### Results for films that contain phosphorus: band gap and electron affinity

This table contains band gap and electron affinity of 7 films that contain phosphorus, computed at the rSCAN level with GPAW. Before these calculations, the structures were relaxed with r2SCAN.

| crystal | crystal structure | film | band gap (eV) | electron affinity (eV) |
|---|---|---|---|---|
| GaAlP2(11-20) | P3m1 | 3.8 Å | 2.39 | 3.777 |
| Al2PN(11-20) | P3m1 | 8.6 Å | 1.53 | 3.756 |
| Al3As2P(110) | – | 12 Å, P at the surface | 1.36 | 4.325 |
| AlGa3As3P(010) | Cm | 9.9 Å | 1.14 | 4.310 |
| GaIn2P3(010) | Imm2 | 6.1 Å | 0.90 | 4.413 |
| In2AsP(11-20) | R3m | 6.3 Å | 0.80 | 4.533 |
| GaP(110) | zinc blende | 5.8 Å | 0.71 | 5.042 |

Of the listed crystals, GaAlP2(11-20) has the largest band gap, at 2.39 eV, and GaP(110) the smallest, at 0.71 eV. Where the band gap is larger, the electron affinity is usually smaller. An exception is seen for GaAlP2(11-20) and Al2PN(11-20): GaAlP2(11-20) has the larger band gap of the two (2.39 eV against 1.53 eV), yet its electron affinity is larger (3.777 eV against 3.756 eV). The 4 crystals that contain aluminium have a mean band gap of 1.60 eV, against 0.80 eV for the remaining crystals.